Calculated data: defect formation energy, density of states near the Fermi level and outward shift of the neighbours of 12 point defects in crystals that contain iron. Method: PBEsol. Program: unnamed code.

```
crystal    crystal structure                                                             defect  defect formation energy (eV)  DOS within 0.4 eV of the Fermi level (states/eV per atom)  mean outward shift of neighbours (Å)
KFeF3                 I4/mcm                          F vacancy (site 2 of 2), cell of 29 atoms                           5.1                                                      0.651                                -0.128
TiFe4Si3              P4/mmm                                Si-on-Ti antisite, cell of 32 atoms                           0.8                                                      0.426                                -0.051
Fe6PdPt               P4/mmm                         Fe vacancy (site 2 of 2), cell of 31 atoms                           1.6                                                      1.118                                -0.041
FeNiB2                  Amm2                          B vacancy (site 2 of 2), cell of 23 atoms                           1.0                                                      0.492                                -0.029
FeNiP                  P-62m                                Fe-on-Ni antisite, cell of 27 atoms                           0.0                                                      0.683                                -0.028
Fe2B                  I4/mcm                                        B vacancy, cell of 23 atoms                           1.9                                                      0.914                                -0.015
MnFeCoNi5             P4/mmm        Co-on-Ni antisite (next to 4 Mn and 8 Ni), cell of 32 atoms                           0.3                                                      0.956                                -0.005
FeNiB                   Ima2                                Ni-on-Fe antisite, cell of 24 atoms                          -0.1                                                      0.775                                 0.002
ZnFe2Ni3                Pmmm  Fe-on-Ni antisite (next to 4 Fe, 4 Ni and 4 Zn), cell of 36 atoms                           0.5                                                      0.796                                 0.007
V2MnFe                P4/mmm                                 Fe-on-V antisite, cell of 32 atoms                           0.5                                                      0.854                                 0.025
Ga5Fe3Co8               R-3m                         Fe vacancy (site 1 of 2), cell of 47 atoms                           2.1                                                      0.610                                 0.029
NbFeF6                 Fm-3m                                Fe-on-Nb antisite, cell of 32 atoms                           3.0                                                      0.528                                 0.081
```

The outward shift of the neighbours of the Fe-on-Nb antisite in NbFeF6 is 0.081 Å, the largest here. The outward shift of the neighbours of the F vacancy in KFeF3 is -0.128 Å, the smallest here. In this table, defect formation energy and outward shift of the neighbours show no clear relation. Defects: neutral. Reference for exchanged atoms: the pure elements.